# Poisson's ratio, band gap and volume per atom in crystals that contain tellurium, calculated values

Values of Poisson's ratio, band gap and volume per atom for 9 crystals that contain tellurium. They were calculated in CP2K with LDA.

| crystal | structure | Poisson's ratio | band gap (eV) | volume per atom (Å³) |
|---|---|---|---|---|
| GeSnTeSe | Pmm2 | 0.3227 | 0.00 | 26.90 |
| Cd4Te3Se | Pmm2 | 0.3534 | 0.45 | 31.96 |
| ZnPbTe2 | P6_3mc | 0.3128 | 0.21 | 32.68 |
| CdTe | rock salt | 0.3263 | 0.00 | 26.62 |
| Cd4TeSe3 | Pmm2 | 0.3623 | 0.25 | 28.95 |
| Zn4TeSe3 | Pmm2 | 0.3053 | 0.91 | 23.13 |
| Zn2Sn2TeSe3 | P4/mmm | 0.2934 | 0.00 | 22.95 |
| Hg4TeSe3 | Pmm2 | 0.3774 | 0.00 | 29.51 |
| CdSnTeSe | Pm | 0.2995 | 0.00 | 26.32 |

There is a tendency here. Crystals with a higher Poisson's ratio usually have a larger volume per atom. An example that breaks the trend is Cd4TeSe3, whose Poisson's ratio of 0.3623 is higher than the 0.3128 of ZnPbTe2, but whose volume per atom of 28.95 Å³ is smaller than the 32.68 Å³ of ZnPbTe2. For Zn4TeSe3 0.3053, Cd4TeSe3 0.3623, Hg4TeSe3 0.3774, only one element differs, going down its group. Each step raises the Poisson's ratio.

Volumes from LDA tend to be a little too small, so densities come out a little too high.